# Mean nearest-neighbour distance and transverse speed of sound for a set of crystals of space group Fm-3m

For 11 crystals of space group Fm-3m, the mean nearest-neighbour distance and transverse speed of sound were calculated with PET-MAD-S 1.6 using UPET. The results are given in the table.

\begin{tabular}{lrr}
\hline
crystal & mean nearest-neighbour distance (Å) & transverse speed of sound (km/s) \\
\hline
Sr2VAlO6 & 2.0468 & 4.9 \\
Ba2ZrTiO6 & 2.1810 & 4.1 \\
CsKMg2F6 & 2.2185 & 3.4 \\
HfTaIr6 & 2.7725 & 3.0 \\
AlIr7 & 2.7119 & 2.8 \\
Cs2MgZnF6 & 2.2674 & 2.6 \\
Cs2NaYCl6 & 2.8759 & 2.0 \\
Cs2NaSbCl6 & 2.8933 & 1.9 \\
BaSrIn6 & 3.4704 & 1.8 \\
InPt7 & 2.8125 & 1.5 \\
Cs2PtI6 & 3.0080 & 1.1 \\
\hline
\end{tabular}

The highest transverse speed of sound in the table is found for Sr2VAlO6, with 4.9 km/s. The lowest transverse speed of sound is that of Cs2PtI6, with 1.1 km/s. A higher transverse speed of sound is mostly accompanied by a smaller mean nearest-neighbour distance in this table. Although the transverse speed of sound of HfTaIr6 (3.0 km/s) is higher than that of Cs2MgZnF6 (2.6 km/s), the mean nearest-neighbour distance of HfTaIr6 (2.7725 Å) is larger than that of Cs2MgZnF6 (2.2674 Å).